Table of volume per atom and density: crystals that contain oxygen

For 7 crystals that contain oxygen, the volume per atom and density were calculated with SVWN5, using VASP. The values are collected below. The mean atomic mass is not a calculated result. It follows directly from the formula.

```
crystal,structure,mean atomic mass (u),volume per atom (Å³),density (g/cm³)
NiO,rock salt,37.3,8.27,7.50
FeO,rock salt,35.9,8.65,6.90
HfO2,Pca2_1,70.2,10.60,10.99
TiO2,I4_1/amd,26.6,11.04,4.00
SnO2,rutile,50.2,11.89,7.02
SrO,rock salt,51.8,16.33,5.27
PbO,P4/nmm,111.6,19.14,9.68
```

Of the crystals in the table, HfO2 has the highest density, 10.99 g/cm³, and TiO2 the lowest, 4.00 g/cm³. The density and the mean atomic mass tend to go together. A higher density usually comes with a higher mean atomic mass. This does not hold for NiO against SrO. With 7.50 g/cm³ its density is higher than the 5.27 g/cm³ of SrO, but its mean atomic mass is lower: 37.3 u compared with 51.8 u. Although SrO has heavier atoms than NiO, it is the less dense crystal. Each atom in SrO occupies 16.33 Å³, while in NiO it occupies 8.27 Å³. With density equal to mean atomic mass divided by volume per atom, that accounts for the result.